## Table of maximum zone-centre phonon frequency without LO shift and elastic constant C11 for crystals that contain indium

Calculated maximum zone-centre phonon frequency without LO shift and elastic constant C11 are given here for 12 crystals that contain indium. The method is HSE06, and the program is the unnamed code.

```
crystal      structure  max. phonon at Γ, no LO shift (cm⁻¹)  C11 (GPa)
InCuSn    half-Heusler                                 142.1      100.5
In2Pd     antifluorite                                 148.7      119.8
InNiSn          I4/mmm                                 190.0      144.2
In2Ni           P4/mmm                                 207.8      153.8
In2Rh           P4/mmm                                 208.8      193.1
In2Co           P4/mmm                                 228.5      184.7
InNiAuSn          P3m1                                 228.9      129.2
InNi4Ge3         Im-3m                                 244.8      174.2
InNi3           I4/mmm                                 254.9      228.3
Ti2In         P6_3/mmc                                 281.9      217.7
GaIn4N5           R-3m                                 603.8      343.9
In3BN4           P-43m                                 704.4      264.4
```

Of the crystals in the table, GaIn4N5 has the highest elastic constant C11, at 343.9 GPa. The lowest elastic constant C11 belongs to InCuSn, at 100.5 GPa. In most pairs of crystals, the one with the higher maximum zone-centre phonon frequency without LO shift also has the higher elastic constant C11. The tendency fails for InNiAuSn and In2Ni. The maximum zone-centre phonon frequency without LO shift is 228.9 cm⁻¹ for InNiAuSn and 207.8 cm⁻¹ for In2Ni. The elastic constant C11 is 129.2 GPa for InNiAuSn and 153.8 GPa for In2Ni, so that of InNiAuSn is lower.